# Films with (100) faces that contain indium: calculated density of states near the Fermi level and work function

The following table gives the density of states near the Fermi level and work function of 15 films with (100) faces that contain indium, as calculated with PBE in VASP 6.6.1.

| crystal | crystal structure | film | DOS within 0.2 eV of the Fermi level (states/eV per atom) | work function (eV) |
|---|---|---|---|---|
| InAu2Pd6Sb3(100) | – | 8 Å, Au at the surface | 0.610 | 4.89 |
| Al2InPd6Sb3(100) | – | 8 Å, Al at the surface | 0.415 | 4.59 |
| InNi2Sb(100) | Pmn2_1 | 5.7 Å | 0.683 | 4.48 |
| Al2InAg3(100) | – | 7 Å, Al at the surface | 0.343 | 4.39 |
| InPd6Sn2Sb3(100) | – | 8 Å, Sn at the surface | 0.398 | 4.37 |
| In2BiAs(100) | – | 10 Å, As at the surface | 0.289 | 4.23 |
| Ta2Al3In3(100) | – | 8 Å, In at the surface | 0.646 | 4.22 |
| InAg(100) | – | 7 Å, In at the surface | 0.428 | 4.14 |
| Li3Be5In2As5(100) | – | 9 Å, In at the surface | 0.173 | 4.13 |
| In2BiSb(100) | – | 10 Å, Sb at the surface | 0.346 | 4.04 |
| In4CuAg(100) | I422 | 6.9 Å | 0.444 | 4.00 |
| Mg5In2W7(100) | – | 12 Å, In at the surface | 0.687 | 3.97 |
| Al6GaIn(100) | – | 13 Å, In at the surface | 0.424 | 3.92 |
| AlIn6(100) | C2/m | 17.5 Å | 0.493 | 3.87 |
| Li3In(100) | I4/mmm | 4.2 Å | 0.499 | 3.16 |

Of the crystals in the table, InAu2Pd6Sb3(100) had the largest work function, at 4.89 eV, and Li3In(100) the smallest, at 3.16 eV. Within this set of crystals, the density of states near the Fermi level and the work function showed no clear connection. The 3 crystals that contain palladium had a mean work function of 4.62 eV, against 4.05 eV for the others.